For 12 crystals of two elements, the volume per atom and density were calculated with LDA in the unnamed code. The results follow. Mean atomic mass is determined by the formula and was not calculated.

```json
[
  {"crystal": "YbH3 (Fm-3m)", "mean atomic mass (u)": 44.0, "volume per atom (Å³)": 7.58, "density (g/cm³)": 9.6},
  {"crystal": "Ga2O3 (corundum)", "mean atomic mass (u)": 37.5, "volume per atom (Å³)": 9.41, "density (g/cm³)": 6.6},
  {"crystal": "Ir2P (antifluorite)", "mean atomic mass (u)": 138.5, "volume per atom (Å³)": 13.91, "density (g/cm³)": 16.5},
  {"crystal": "TiB (zinc blende)", "mean atomic mass (u)": 29.3, "volume per atom (Å³)": 14.38, "density (g/cm³)": 3.4},
  {"crystal": "HfV2 (cubic Laves)", "mean atomic mass (u)": 93.5, "volume per atom (Å³)": 15.14, "density (g/cm³)": 10.3},
  {"crystal": "NbAu2 (P6/mmm)", "mean atomic mass (u)": 162.3, "volume per atom (Å³)": 16.48, "density (g/cm³)": 16.4},
  {"crystal": "CdAg (R-3m)", "mean atomic mass (u)": 110.1, "volume per atom (Å³)": 17.41, "density (g/cm³)": 10.5},
  {"crystal": "TiCd (P4/nmm)", "mean atomic mass (u)": 80.1, "volume per atom (Å³)": 17.51, "density (g/cm³)": 7.6},
  {"crystal": "Rb2O3 (I-43d)", "mean atomic mass (u)": 43.8, "volume per atom (Å³)": 17.61, "density (g/cm³)": 4.1},
  {"crystal": "AlP (zinc blende)", "mean atomic mass (u)": 29.0, "volume per atom (Å³)": 20.05, "density (g/cm³)": 2.4},
  {"crystal": "PbS (P6_3mc)", "mean atomic mass (u)": 119.6, "volume per atom (Å³)": 25.39, "density (g/cm³)": 7.8},
  {"crystal": "SrCa (WC type)", "mean atomic mass (u)": 63.8, "volume per atom (Å³)": 43.27, "density (g/cm³)": 2.5}
]
```

The density ranges from 2.4 g/cm³ for AlP to 16.5 g/cm³ for Ir2P. Where the mean atomic mass is higher, the density is mostly higher too.

An exception is SrCa. With a higher mean atomic mass than Ga2O3 (63.8 u and 37.5 u), it has the lower density (2.5 g/cm³ and 6.6 g/cm³). The volume per atom of SrCa is 43.27 Å³, that of Ga2O3 is 9.41 Å³. Since density is mean atomic mass over volume per atom, the larger volume makes SrCa less dense than Ga2O3, despite its heavier atoms. The same holds for TiCd relative to YbH3. At 80.1 u, its mean atomic mass is higher than the 44.0 u of YbH3, yet its density, 7.6 g/cm³, is lower than the 9.6 g/cm³ of YbH3. TiCd is less dense than YbH3 even though its atoms are heavier. The reason is the volume per atom: 17.51 Å³ for TiCd against 7.58 Å³ for YbH3. Density equals the mean atomic mass divided by this volume.